# Calculated minimum direct gap and electron affinity for films with (010) faces

We calculate the minimum direct gap and electron affinity of 13 films with (010) faces with HSE06 in the unnamed plane-wave code and collect the values in the table below. A relaxation with r2SCAN provides the crystal structures used here.

```
crystal,crystal structure,film,minimum direct gap (eV),electron affinity (eV)
La3LuO6(010),Cm,7.7 Å,3.9,1.04
NbVO5(010),Cm,9.2 Å,3.4,4.57
Sc2InN3(010),Immm,9.2 Å,2.6,2.15
Ag2S3(010),Fdd2,12.3 Å,2.5,3.55
In3BiS6(010),P2_1/m,7.7 Å,2.3,4.53
ZnHg2Te3(010),Imm2,13.3 Å,1.3,4.06
Cu2GeS3(010),Imm2,5.5 Å,1.1,4.60
FeAsSe(010),P2_1/c,11.6 Å,1.2,4.40
GaIn3P4(010),Cm,10.2 Å,2.0,3.91
CuPbAsO4(010),P-1,11.4 Å,3.3,3.07
Ga4CdBi4S(010),R3m,4.4 Å,1.8,3.46
RuPSe(010),P2_1/c,11.8 Å,0.9,4.57
Cu2SnTe3(010),Imm2,6.4 Å,0.7,4.65
```

Cu2SnTe3(010) has the largest electron affinity in the table, 4.65 eV, and La3LuO6(010) the smallest, 1.04 eV. The table shows a tendency for the minimum direct gap to decrease as the electron affinity increases.

NbVO5(010) and Ga4CdBi4S(010) go against this tendency: NbVO5(010) has the larger electron affinity (4.57 eV against 3.46 eV), yet its minimum direct gap is larger (3.4 eV against 1.8 eV). The mean electron affinity is 2.89 eV for the 3 crystals that contain oxygen and 3.99 eV for all others. Nearly equal electron affinities, 4.53 eV for In3BiS6(010) and 4.57 eV for RuPSe(010), come with minimum direct gaps that differ clearly, 2.3 eV and 0.9 eV.